### Effective hole mass and minimum direct gap of crystals that contain aluminium

Below are the effective hole mass and minimum direct gap of 8 crystals that contain aluminium. They come from PBEsol calculations in FLEUR. All geometries had been optimized with r2SCAN before this work. The mean atomic mass comes from the chemical formula, not from the calculations.

| crystal | mean atomic mass (u) | hole mass (mₑ) | minimum direct gap (eV) |
|---|---|---|---|
| ZrAlAu (half-Heusler) | 105 | 0.3 | 0.464 |
| Ca2TaAlO6 (Fm-3m) | 38 | 1.0 | 3.589 |
| ScAlO3 (P4/mbm) | 24 | 0.7 | 2.255 |
| Al3AsP2 (P3m1) | 36 | 0.3 | 2.372 |
| Al3SbAs2 (P3m1) | 59 | 0.2 | 0.659 |
| Al2TeSe4 (I4/m) | 71 | 0.9 | 1.787 |
| ScAlO3 (C2/c) | 24 | 0.9 | 4.003 |
| AlInO3 (P6_3/mmc) | 38 | 1.4 | 2.620 |

The largest effective hole mass in the table belongs to AlInO3 (1.4 mₑ). The smallest effective hole mass belongs to Al3SbAs2 (0.2 mₑ). Crystals with a larger effective hole mass tend to have a larger minimum direct gap. Al2TeSe4 and Al3AsP2 go against this trend. The effective hole mass of Al2TeSe4 is larger (0.9 mₑ against 0.3 mₑ). Yet its minimum direct gap is smaller: 1.787 eV against 2.372 eV. Likewise, AlInO3 has a larger effective hole mass than ScAlO3 (C2/c) (1.4 mₑ vs. 0.9 mₑ) but a smaller minimum direct gap (2.620 eV vs. 4.003 eV). The mean effective hole mass is 1.0 mₑ among the 4 crystals that contain oxygen and 0.4 mₑ among the remaining ones.